Here 17 crystals that contain palladium appear with their density of states near the Fermi level and volume per atom, each computed with WC using SIESTA 5.4.2.

| crystal | DOS within 0.2 eV of the Fermi level (states/eV per atom) | volume per atom (Å³) |
|---|---|---|
| Co2Ni3PdRu2 (Pmm2) | 1.55 | 11.8 |
| Pd3Ru (Cu3Au type) | 1.53 | 14.3 |
| Mn2Co2Ni3Pd (Pmm2) | 1.23 | 11.4 |
| FeCoNiPd (P2/m) | 0.91 | 11.9 |
| FePd3 (Pmmm) | 0.71 | 14.0 |
| ScPd3 (Cu3Au type) | 0.68 | 15.4 |
| NiAuPdSn (P3m1) | 0.51 | 17.9 |
| CoPd5Ge3 (Amm2) | 0.50 | 14.5 |
| Ni3PdSi2Sn2 (Pm) | 0.46 | 15.3 |
| ZrTiPd2Si4 (Pm) | 0.41 | 15.4 |
| In4AuPd (P4/mmm) | 0.35 | 22.8 |
| Au7Pd (Cmmm) | 0.31 | 17.0 |
| Mg2ZnPd (Heusler) | 0.29 | 16.3 |
| Pd2SiGe (Pmc2_1) | 0.29 | 15.4 |
| ZnAl4Ag2Pd (Amm2) | 0.24 | 15.7 |
| Mg2InPd (F-43m) | 0.24 | 18.3 |
| NiPd5Ge3 (Amm2) | 0.24 | 14.5 |

In most pairs of crystals, the one with the higher density of states near the Fermi level has the smaller volume per atom. NiAuPdSn and NiPd5Ge3 go against this tendency: NiAuPdSn has the higher density of states near the Fermi level (0.51 states/eV per atom against 0.24 states/eV per atom), yet its volume per atom is larger (17.9 Å³ against 14.5 Å³). Of the crystals, 3 contain gold. Their mean volume per atom is 19.2 Å³, compared with 14.6 Å³ for the rest. The volume per atom ranges from 11.4 Å³ for Mn2Co2Ni3Pd to 22.8 Å³ for In4AuPd.